Maximum atomic spin moment and maximum gap near the Fermi level for a set of point defects in crystals that contain selenium

For this exercise we took 15 point defects in crystals that contain selenium and calculated their maximum atomic spin moment and maximum gap near the Fermi level with HSE06, using VASP. The results are in the table. All structures had been relaxed with r2SCAN before we ran the calculations described here.

```
crystal     crystal structure                                      defect  max. spin moment of an atom (μB)  max. gap near the Fermi level (eV)
Mg3Te2Se                I-4m2                                    16.7% Mn                              4.50                                 2.7
BeSe              zinc blende                  Ag-doped, cell of 54 atoms                              0.15                                 2.7
Fe2Se3O9               P6_3/m         Fe-on-Se antisite, cell of 28 atoms                              4.23                                 2.6
Cs2Se                    Pnma  Cs vacancy (4-fold site), cell of 23 atoms                              0.12                                 2.5
MgSe                      R3m                   I-doped, cell of 24 atoms                              0.03                                 2.3
Be3Cd3SeS5               P3m1  Be vacancy (site 3 of 3), cell of 35 atoms                              0.44                                 2.1
MnGa2Se4                  I-4                  Ag-doped, cell of 35 atoms                              4.46                                 1.9
MgCdSe2                  P3m1                Mg vacancy, cell of 35 atoms                              0.25                                 1.9
Rb5CuSe3                P-62m                  Sb-doped, cell of 27 atoms                              0.27                                 1.0
Cd2HgSeS2                P3m1                  Mn-doped, cell of 24 atoms                              4.47                                 1.0
GaCuSe2                 I-42d                                      10% Pt                              0.53                                 0.9
MgMnCr4Se8              F-43m                  Co-doped, cell of 28 atoms                              4.44                                 0.9
CdSe              zinc blende                  Cu-doped, cell of 32 atoms                              0.35                                 0.8
MgHgSe2                  P3m1                  Au-doped, cell of 36 atoms                              0.13                                 0.7
Cr2CdSe4               spinel                Cr vacancy, cell of 27 atoms                              3.19                                 0.3
```

The maximum atomic spin moment was largest for Mg3Te2Se with 16.7% Mn at 4.50 μB and smallest for I-doped MgSe at 0.03 μB. We looked for a trend between the maximum gap near the Fermi level and the maximum atomic spin moment and did not find one in this table.